Computed longitudinal speed of sound, maximum zone-centre phonon frequency without LO shift and elastic constant C33 for a set of crystals of space group P4mm

The table below summarises the longitudinal speed of sound, maximum zone-centre phonon frequency without LO shift and elastic constant C33 of 12 crystals of space group P4mm. All values were obtained from MACE-MPA-0 calculations performed in MACE 0.3.16.

\begin{tabular}{lrrr}
\hline
crystal & longitudinal speed of sound (km/s) & max. phonon at Γ, no LO shift (cm⁻¹) & C33 (GPa) \\
\hline
TiNbCN & 8.6 & 643 & 483.29 \\
WSiGe & 6.3 & 395 & 408.70 \\
WMoSi2Ge2 & 6.6 & 316 & 396.24 \\
Ta3W3N4 & 5.1 & 444 & 323.36 \\
TaAlCoRh & 5.5 & 307 & 318.10 \\
NbCr2WN2 & 6.1 & 531 & 308.76 \\
Mn5Co3NiPt & 5.6 & 269 & 235.87 \\
HfAlCoRh & 4.9 & 300 & 213.92 \\
Al2CoNi3 & 5.8 & 286 & 163.86 \\
Cu2AgPt & 4.0 & 211 & 147.54 \\
KNbSO2 & 5.6 & 474 & 74.91 \\
CsRbICl & 2.0 & 94 & 6.33 \\
\hline
\end{tabular}

The maximum zone-centre phonon frequency without LO shift is highest for TiNbCN, at 643 cm⁻¹, and lowest for CsRbICl, at 94 cm⁻¹. On the whole, the data show a positive tendency, with a higher longitudinal speed of sound mostly found alongside a higher maximum zone-centre phonon frequency without LO shift. Ta3W3N4 and Al2CoNi3 run counter to this tendency. The maximum zone-centre phonon frequency without LO shift of Ta3W3N4 (444 cm⁻¹) exceeds that of Al2CoNi3 (286 cm⁻¹), whereas the longitudinal speed of sound of Ta3W3N4 (5.1 km/s) is lower than that of Al2CoNi3 (5.8 km/s). A mean maximum zone-centre phonon frequency without LO shift of 549 cm⁻¹ is obtained for the 3 crystals that contain niobium, as opposed to 291 cm⁻¹ for the rest of the set.